## Films that contain indium: mean nearest-neighbour distance and band gap

The table below lists the mean nearest-neighbour distance and band gap of 9 films that contain indium, calculated with PBEsol in the unnamed plane-wave code.

| crystal | crystal structure | film | mean nearest-neighbour distance (Å) | band gap (eV) |
|---|---|---|---|---|
| In2AuSn2(010) | – | 12 Å, In at the surface | 2.85 | 0.0 |
| Al2Ga3InSb6(010) | Cm | 6.6 Å | 2.67 | 0.0 |
| InBi(010) | Immm | 9.3 Å | 3.09 | 0.0 |
| In4CuAg(100) | – | 10 Å, In at the surface | 2.72 | 0.0 |
| InP(001) | rock salt | 10.9 Å | 2.68 | 0.0 |
| AlInBi2(010) | Amm2 | 12.1 Å | 2.93 | 0.0 |
| AlGaIn4As6(010) | Cm | 12.6 Å | 2.52 | 0.7 |
| Ga3In2As5(11-20) | R3m | 8.3 Å | 2.47 | 1.0 |
| In2PN(110) | Pmc2_1 | 6.6 Å | 2.18 | 1.0 |

The largest mean nearest-neighbour distance here is that of InBi(010), 3.09 Å, and the smallest is found for In2PN(110), 2.18 Å. If the crystals are compared in pairs, the one with the larger band gap usually has the smaller mean nearest-neighbour distance.